**Debye temperature and lattice parameter a of crystals of space group P-3m1 that contain sulfur**

For 10 crystals of space group P-3m1 that contain sulfur I calculated the Debye temperature and lattice parameter a with PBEsol, running the calculations in Quantum ESPRESSO. The table lists the results. The mean atomic mass follows from the chemical formula alone, so it is not a computed result.

```
crystal  elastic Debye temperature (K)  mean atomic mass (u)  a (Å)
In3Te2S                          164.7                 105.3  4.223
Pb3SeS2                          222.6                 127.4  4.215
Pb6SeS5                          227.4                 123.5  4.196
Ba3SeS2                          238.6                  92.5  4.534
La2S3                            240.0                  74.8  4.622
SnPb2S3                          248.0                 104.9  4.132
Sr3SeS2                          309.3                  67.7  4.272
SrCa2S3                          407.9                  44.0  4.061
Ca3SeS2                          409.7                  43.9  4.036
Zr2SN2                           529.3                  48.5  3.593
```

I find the highest Debye temperature for Zr2SN2 (529.3 K) and the lowest Debye temperature for In3Te2S (164.7 K). Most crystals with a higher Debye temperature come out with a lower mean atomic mass. This does not hold for Pb3SeS2 and In3Te2S: Pb3SeS2 has the higher Debye temperature of the two, 222.6 K against 164.7 K, and still the higher mean atomic mass, 127.4 u against 105.3 u. I see a steady fall of the Debye temperature along Ca3SeS2 409.7 K, Sr3SeS2 309.3 K, Ba3SeS2 238.6 K, where a single element moves down a group.